We calculated the maximum atomic spin moments of 8 crystals that contain oxygen with PBE. The calculations were run in Quantum ESPRESSO. The results are in the table. Before these calculations, the structures had been relaxed with a different method, PBEsol. The column with the mean atomic mass needs no calculation. The formula is enough to find it.

```
crystal             max. spin moment of an atom (μB)  mean atomic mass (u)
HfTi2TaO8 (Cmmm)                                 0.3                    49
Ti2Se2O (P-6m2)                                  0.5                    54
Sr2NbRuO6 (P4/mbm)                               0.7                    47
Sr3LiIrO6 (R-3c)                                 0.8                    51
Sr3Ru2O7 (I4/mmm)                                1.0                    48
HfNbVMoO8 (P2)                                   1.5                    46
TiFe2O4 (spinel)                                 3.4                    32
LaFeBi2O6 (R3)                                   3.7                    71
```

The largest maximum atomic spin moment belongs to LaFeBi2O6, with 3.7 μB. The smallest maximum atomic spin moment belongs to HfTi2TaO8, with 0.3 μB. For these crystals, the mean atomic mass does not follow the maximum atomic spin moment in any clear way. These calculations do not show whether all of these crystals can be made. Some of them exist only on paper.